The table that follows gives calculated values of minimum direct gap and formation energy for 9 crystals of space group P6/mmm. All calculations were run in VASP with PBE.

| crystal | minimum direct gap (eV) | formation energy (eV/atom) |
|---|---|---|
| KAs4IO6 | 2.8 | -1.3110 |
| LaH2Cl | 2.5 | -1.1038 |
| KAs4ClO6 | 3.2 | -1.3496 |
| KAs4BrO6 | 3.0 | -1.3401 |
| YH2Cl | 1.2 | -1.0927 |
| La2O3 | 2.1 | -3.2376 |
| Cs2Zn3SeN2 | 0.3 | -0.1623 |
| Cs2Mg3SeN2 | 0.2 | -0.3180 |
| Cs2Zn3SN2 | 0.3 | -0.1208 |

The largest minimum direct gap in the table, 3.2 eV, belongs to KAs4ClO6, whereas Cs2Mg3SeN2 has the smallest, 0.2 eV. Broadly speaking, formation energy and minimum direct gap move in opposite directions: the crystals whose formation energy is higher mostly show a smaller minimum direct gap. The tendency is not without exceptions. Thus KAs4IO6 has a higher formation energy than La2O3 (-1.3110 eV/atom against -3.2376 eV/atom), yet its minimum direct gap is larger: 2.8 eV compared with 2.1 eV. Along KAs4ClO6 3.2 eV, KAs4BrO6 3.0 eV, KAs4IO6 2.8 eV, where only one element changes as one goes down its group, the minimum direct gap diminishes from each member to the next.